Formation energy and mean nearest-neighbour distance of crystals of space group C2/c

We calculated the formation energy and mean nearest-neighbour distance of 14 crystals of space group C2/c with LDA, using SIESTA, and collect the values below.

| crystal | formation energy (eV/atom) | mean nearest-neighbour distance (Å) |
|---|---|---|
| LiAgPtH2 | −0.310 | 1.83 |
| ZrH4 | 0.653 | 1.84 |
| YTaO4 | −3.845 | 1.95 |
| SbO2 | −1.513 | 2.03 |
| Mg3ZnO4 | −2.814 | 2.09 |
| TiTaNbN3 | −1.900 | 2.12 |
| HfTi2N3 | −2.401 | 2.12 |
| Ca2In2O5 | −2.461 | 2.13 |
| Pd3Ir | 0.072 | 2.66 |
| Ge3TeSe2 | −0.212 | 2.80 |
| AuSb4 | 0.103 | 2.81 |
| Pb2SeS | −0.672 | 2.97 |
| Sn3TeSe2 | −0.417 | 2.98 |
| Pb3TeSe2 | −0.511 | 3.05 |

ZrH4 reaches the highest formation energy in the table (0.653 eV/atom), while YTaO4 has the lowest (−3.845 eV/atom). Knowing the mean nearest-neighbour distance of a crystal here says little about its formation energy. The series Ge3TeSe2 −0.212 eV/atom, Sn3TeSe2 −0.417 eV/atom, Pb3TeSe2 −0.511 eV/atom replaces one element by the next heavier one in its group. The formation energy drops each time.